### Crystals of space group Cc: volume per atom, effective electron mass, minimum direct gap and formation energy

We calculated the volume per atom, effective electron mass, minimum direct gap and formation energy of 11 crystals of space group Cc with PBE, using the unnamed code. The results are collected in the table.

```
crystal	volume per atom (Å³)	electron mass (mₑ)	minimum direct gap (eV)	formation energy (eV/atom)
GaCuSeS	20.83	0.07	0.3	-0.53
Au2BiSbSe4	32.11	0.36	1.1	-0.18
HfSi2N4	10.91	0.48	2.0	-1.05
Lu4NbInO10	15.72	0.50	3.0	-2.94
BaSrIn2O5	16.79	0.27	1.0	-2.07
Si3Ge3N8	11.71	0.37	3.1	-0.52
GaCuSiO4	11.82	1.42	1.1	-1.74
Ge3Sn3N8	14.89	0.16	1.0	0.20
Ag2GeS3	22.91	0.09	0.3	-0.23
ZrTiN2O	11.79	1.33	1.8	-1.95
Lu4NbGaO10	14.87	0.55	3.5	-3.02
```

In most cases, the crystals with the larger effective electron mass also showed the larger minimum direct gap. An exception to this was found in GaCuSiO4 compared with Si3Ge3N8: 1.42 mₑ against 0.37 mₑ for the effective electron mass, which is larger for GaCuSiO4, but 1.1 eV against 3.1 eV for the minimum direct gap, which is smaller for GaCuSiO4.